### Band gaps in a set of crystals that contain arsenic

I calculated the band gaps of 11 crystals that contain arsenic with HSE06 in VASP and list the results in the table below. All structures were relaxed with PBE prior to the calculations reported here. The column of mean atomic masses reflects only the composition given by each formula, not the calculations.

```
crystal            mean atomic mass (u)  band gap (eV)
Y2Pt2SbAs (R3m)                   127.4          0.000
In2BAs3 (P3m1)                     77.5          0.000
In4AsP3 (P-4m2)                    78.4          0.927
Al2AsP (C2)                        40.0          2.119
In3AsP2 (C222)                     80.2          0.880
In2AsP (Pmm2)                      83.9          0.640
Ga4Sb3As (P-4m2)                   89.9          0.482
Ga2AsN (P3m1)                      57.1          0.000
AlInAs2 (P3m1)                     72.9          1.150
Al4AsPTe3 (P-6m2)                  66.3          0.000
NbAs2 (C2/m)                       80.9          0.000
```

In these data, knowing the mean atomic mass of a crystal says little about its band gap. I find a mean band gap of 1.090 eV for the 3 crystals that contain aluminium, and of 0.366 eV for all others. A nearly identical mean atomic mass (80.2 u for In3AsP2, 80.9 u for NbAs2) does not imply a similar band gap: the values are 0.880 eV and 0.000 eV.